## Crystals of space group P4mm that contain selenium and their lattice parameter c and volume per atom

For 7 crystals of space group P4mm that contain selenium, this entry gives lattice parameter c and volume per atom as obtained from r2SCAN calculations in GPAW 26.7.0. The column of mean atomic masses is taken from the formulas and not from the calculations.

| crystal | c (Å) | mean atomic mass (u) | volume per atom (Å³) |
|---|---|---|---|
| Cu3Se2 | 5.731 | 70 | 16.89 |
| Cu2Ag2TeSe | 6.254 | 92 | 18.96 |
| GaAgTeSe | 7.945 | 96 | 23.55 |
| LiBiSe2 | 5.978 | 93 | 25.37 |
| SrHfSb2Se2 | 9.092 | 111 | 25.76 |
| GaTlTeSe | 9.063 | 120 | 27.50 |
| TiPbSe3 | 5.936 | 98 | 28.46 |

Of the crystals listed, SrHfSb2Se2 has the largest lattice parameter c, 9.092 Å, and Cu3Se2 the smallest, 5.731 Å. A higher mean atomic mass goes, on the whole, with a larger lattice parameter c. TiPbSe3 runs against this tendency: its mean atomic mass of 98 u is higher than that of Cu2Ag2TeSe (92 u), yet its lattice parameter c, 5.936 Å, is smaller than the 6.254 Å of Cu2Ag2TeSe.